Here are calculated values for 8 crystals of space group P4_2/nmc, covering minimum optical phonon frequency and density, obtained with PBE using VASP.

| crystal | min. optical phonon at Γ (cm⁻¹) | density (g/cm³) |
|---|---|---|
| SnO2 | 35.2 | 7.0 |
| HfS2 | -72.2 | 6.6 |
| ZrSe2 | -48.9 | 5.7 |
| Li6HgO4 | -117.5 | 4.5 |
| TiO2 | -49.2 | 4.3 |
| ZrS2 | -64.3 | 4.1 |
| Li6CdO4 | -71.5 | 3.3 |
| Li6ZnO4 | 135.1 | 2.8 |

The density spans from 2.8 g/cm³ for Li6ZnO4 up to 7.0 g/cm³ for SnO2. In this table the minimum optical phonon frequency and the density show no clear relation to each other. For HfS2 and Li6CdO4 the minimum optical phonon frequency is practically the same (-72.2 cm⁻¹ and -71.5 cm⁻¹), whereas the density comes out at 6.6 g/cm³ and 3.3 g/cm³ respectively.

Keep in mind that a negative value in this phonon table is really an imaginary frequency. An imaginary frequency indicates that the structure is unstable in this form.